**Minimum direct gaps of crystals that contain nitrogen**

This table gives calculated minimum direct gaps of 9 crystals that contain nitrogen. The calculations were done with LDA in SIESTA. The geometries come from a prior relaxation with r2SCAN+rVV10. Unlike the other values, the mean atomic mass comes directly from the formula.

| crystal | structure | mean atomic mass (u) | minimum direct gap (eV) |
|---|---|---|---|
| AlBN2 | P-3m1 | 16.45 | 2.03 |
| B6AsN5 | R32 | 17.48 | 1.56 |
| AlB5P2N4 | P3m1 | 16.58 | 0.44 |
| GaBN2 | Aem2 | 27.14 | 3.38 |
| Ga2BrN | P-6m2 | 58.34 | 0.85 |
| ScBN2 | Pmma | 20.95 | 1.21 |
| InB2N3 | Fmm2 | 29.74 | 2.86 |
| BN | P-6m2 | 12.41 | 4.28 |
| InBN2 | Aem2 | 38.41 | 2.06 |

No consistent trend connects the mean atomic masses to the minimum direct gaps in this set. No crystal in the table exceeds the minimum direct gap of BN, 4.28 eV, and none falls below that of AlB5P2N4, 0.44 eV. For AlBN2 the minimum direct gap is 2.03 eV, for InBN2 it is 2.06 eV, almost the same. The mean atomic mass, by contrast, is 16.45 u for AlBN2 and 38.41 u for InBN2.